# Density of states near the Fermi level and work function across films that contain zinc

This table lists the density of states near the Fermi level and work function of 12 films that contain zinc. We calculate all values with LDA in SIESTA 5.4.2. All structures use geometries that PBEsol relaxed beforehand.

```
crystal             crystal structure                     film  DOS within 0.2 eV of the Fermi level (states/eV per atom)  work function (eV)
Ca5Zn4Co6Si10(100)                  –  10 Å, Zn at the surface                                                        0.6                3.98
Li2ZnGe(110)                    F-43m                   10.8 Å                                                        0.1                3.19
Mn2ZnAl(110)                   P4/mmm                    5.7 Å                                                        0.8                4.19
ZnGa3Au4(001)                       –  13 Å, Zn at the surface                                                        0.3                4.00
CaMnZn2(100)                   P4/nmm                    8.1 Å                                                        0.8                1.88
ZnCrFeCo(110)                   F-43m                    6.1 Å                                                        1.2                4.42
BaZnGaPt(11-20)                   R3m                    6.6 Å                                                        0.5                2.38
ZnGeAsP(11-20)                    R3m                    5.9 Å                                                        0.3                5.29
Mg2ZnNiSn2(11-20)                 R3m                    6.5 Å                                                        0.5                4.02
TiZnTe4(100)                     P2/m                    5.9 Å                                                        0.4                5.37
Zr4ZnPt(100)                     C2/m                   16.3 Å                                                        1.1                3.46
ZnNi(110)                      P4/mmm                   11.3 Å                                                        0.4                4.29
```

We see no clear link between the density of states near the Fermi level and the work function across this table. The density of states near the Fermi level ranges from 0.1 states/eV per atom for Li2ZnGe(110) to 1.2 states/eV per atom for ZnCrFeCo(110).